So what we're looking at is maximum shift of a host atom and outward shift of the neighbours for 15 point defects in crystals that contain indium, all calculated with PBEsol in Quantum ESPRESSO.

```
crystal    crystal structure                                                                 defect  max. shift of a host atom (Å)  mean outward shift of neighbours (Å)
InAlSb2                 P3m1                   Sb vacancy (next to 1 Al and 3 In), cell of 35 atoms                          0.638                                -0.315
InAs                wurtzite   In vacancy, +2% biaxial strain in the (0001) plane, cell of 35 atoms                          0.414                                -0.240
AlGaIn2O6                 Cm                              O vacancy (site 1 of 6), cell of 29 atoms                          0.225                                -0.219
InP                 wurtzite                                     P-on-In antisite, cell of 36 atoms                          0.227                                -0.157
In2AsP                  P3m1              P-on-In antisite (next to 1 As and 3 P), cell of 36 atoms                          0.223                                -0.141
YSc2InN4               I-4m2                                     Sc-on-Y antisite, cell of 32 atoms                          0.078                                -0.065
Sc3InN4               I4/mmm                    N vacancy (next to 2 In and 4 Sc), cell of 31 atoms                          0.178                                 0.031
InAlN2                  R-3m                                    In-on-Al antisite, cell of 28 atoms                          0.124                                 0.123
InTe                  I4/mcm                             In vacancy (4-fold site), cell of 31 atoms                          0.475                                 0.128
GaInAsN                  R3m                                           In vacancy, cell of 27 atoms                          0.613                                 0.144
InN                   I4/mmm  In vacancy, −2.4% biaxial strain in the (001) plane, cell of 31 atoms                          0.185                                 0.144
ZnIn2Se4                 I-4                                    In-on-Zn antisite, cell of 35 atoms                          0.166                                 0.165
Sc2InN3               I4/mmm                                           Sc vacancy, cell of 29 atoms                          0.194                                 0.170
AlGa4InN6               P3m1                             Ga vacancy (site 4 of 4), cell of 35 atoms                          0.307                                 0.211
TiInF4                 P-43m                                           Ti vacancy, cell of 23 atoms                          2.220                                 2.220
```

For outward shift of the neighbours and maximum shift of a host atom, there's no clear pattern across the table. Among these crystals, the Ti vacancy in TiInF4 has the largest maximum shift of a host atom, 2.220 Å, while the Sc-on-Y antisite in YSc2InN4 has the smallest, 0.078 Å.